# Calculated Fermi velocity and density of states near the Fermi level of crystals that contain tantalum

This exercise uses calculated data for 17 crystals that contain tantalum. The table gives Fermi velocity and density of states near the Fermi level, obtained with PBE in FLEUR MaX-R8.1. Before these calculations, all structures had been relaxed with r2SCAN. The mean atomic masses require no calculation. They are taken from the formulas.

```
crystal    structure  mean Fermi velocity (×10⁵ m/s)  DOS within 0.2 eV of the Fermi level (states/eV per atom)  mean atomic mass (u)
TaNbCN          Pmm2                           3.634                                                        0.5                    75
ZrTaB2        P4/mmm                           7.570                                                        0.3                    73
TaSi            Cmmm                           8.305                                                        0.4                   105
ZrTaC2        P4/mmm                           7.480                                                        0.3                    74
Ta2SiGe         Immm                           6.781                                                        0.5                   116
TaCd3     Cu3Au type                           5.249                                                        0.4                   130
TaRu       CsCl type                           3.306                                                        1.5                   141
LuYZrTa         Pmm2                           2.411                                                        1.1                   134
TaGe2Sb          R3m                           3.602                                                        0.6                   112
TiTaNb2      Heusler                           4.048                                                        1.9                   104
TaVC2          P-6m2                           4.401                                                        0.6                    64
TaWSiC           R3m                           4.171                                                        0.7                   101
HfTaC2          R-3m                           7.428                                                        0.3                    96
HfTaZnPt        P4mm                           3.741                                                        0.9                   155
TaWN2           P3m1                           2.733                                                        0.8                    98
ZrTaSi2       P4/mmm                           4.490                                                        0.5                    82
TaSiC2          P3m1                           3.322                                                        0.5                    58
```

For TaSi the Fermi velocity is 8.305 ×10⁵ m/s, the highest value in the table. For LuYZrTa it is 2.411 ×10⁵ m/s, the lowest value. A tendency appears when we sort by the density of states near the Fermi level. As the density of states near the Fermi level becomes higher, the Fermi velocity mostly becomes lower. An example against the trend is TaWSiC compared with TaSiC2. With 0.7 states/eV per atom against 0.5 states/eV per atom, TaWSiC has the higher density of states near the Fermi level. Its Fermi velocity, however, is higher: 4.171 ×10⁵ m/s against 3.322 ×10⁵ m/s.

Not every crystal in this list may be possible to make. Calculations of this kind do not answer that question. Some exist only on paper.